Each row is one of 12 crystals of space group C222. The columns give shear modulus and density. Every value was calculated with PET-OMat-S, using UPET 0.3.1.

| crystal | shear modulus (GPa) | density (g/cm³) |
|---|---|---|
| Al4Cu2AsPSe4 | 33 | 4.1 |
| Nb2CrSi6 | 121 | 5.4 |
| Zr3TiSi4Ge4 | 81 | 5.9 |
| TaNb2Si6 | 126 | 6.7 |
| GaInSb2 | 16 | 6.8 |
| Fe3CoB4 | 134 | 7.1 |
| Hg5TeSe2S2 | 15 | 7.4 |
| Zr2NbGe6 | 79 | 7.4 |
| ZrHf3Si4Ge4 | 83 | 8.3 |
| Na4AuPd3Pb4 | 14 | 8.5 |
| Hf2CoRu3Si4 | 79 | 9.2 |
| Ta2NbGe6 | 92 | 10.0 |

There is no clear pattern between the shear modulus and the density in this data. The highest shear modulus belongs to Fe3CoB4, at 134 GPa. The lowest belongs to Na4AuPd3Pb4, at 14 GPa. Split the table by whether the crystals contain niobium. The 4 that do average 104 GPa in shear modulus. The rest average 57 GPa.